**Worked example: minimum direct gap and effective electron mass of crystals of space group Pnma**

The minimum direct gap and effective electron mass of 7 crystals of space group Pnma were calculated with SCAN in VASP, and the results are collected in the following table. We start from structures that had already been relaxed with PBE. The mean atomic mass in the table is not a result of the calculations but follows directly from the formula.

| crystal | minimum direct gap (eV) | mean atomic mass (u) | electron mass (mₑ) |
|---|---|---|---|
| MgCO3 | 5.25 | 16.86 | 1.84 |
| CaCO3 | 5.37 | 20.02 | 1.30 |
| SrCO3 | 5.10 | 29.53 | 0.59 |
| BaCO3 | 4.80 | 39.47 | 0.57 |
| Bi2S3 | 1.54 | 102.83 | 0.34 |
| Bi2Se3 | 1.07 | 130.97 | 0.27 |
| Bi2Te3 | 0.68 | 160.15 | 0.19 |

The effective electron mass ranges from 0.19 mₑ for Bi2Te3 up to 1.84 mₑ for MgCO3. Sorting by effective electron mass reverses the order by mean atomic mass exactly, crystal for crystal.